Below are Debye temperature, estimated Vickers hardness and mean nearest-neighbour distance of 10 crystals of space group Imm2 that contain nitrogen. All values come from PBEsol calculations in the unnamed code.

```
crystal,elastic Debye temperature (K),estimated Vickers hardness (GPa),mean nearest-neighbour distance (Å)
Al5AsP3N,517,7.31,2.26
In5AsP3N,282,4.75,2.46
AlGa2N3,681,16.54,1.91
Ga2In3N5,446,10.42,2.01
Ga5AsP3N,422,8.18,2.27
GaIn2N3,431,9.92,2.02
Ga2InN3,512,12.63,1.98
AlGa2AsN2,501,10.62,2.01
Al2Ga2InN5,611,14.14,1.95
Ge3Sn3N8,594,17.52,2.00
```

The mean nearest-neighbour distance is largest for In5AsP3N, at 2.46 Å, and smallest for AlGa2N3, at 1.91 Å. Where the estimated Vickers hardness is higher, the mean nearest-neighbour distance is mostly smaller. One exception is Ge3Sn3N8 compared with Al2Ga2InN5: its estimated Vickers hardness is higher (17.52 GPa against 14.14 GPa), but its mean nearest-neighbour distance is larger (2.00 Å against 1.95 Å). Replacing one element by the next in its group raises the mean nearest-neighbour distance each time: Al5AsP3N 2.26 Å, Ga5AsP3N 2.27 Å, In5AsP3N 2.46 Å.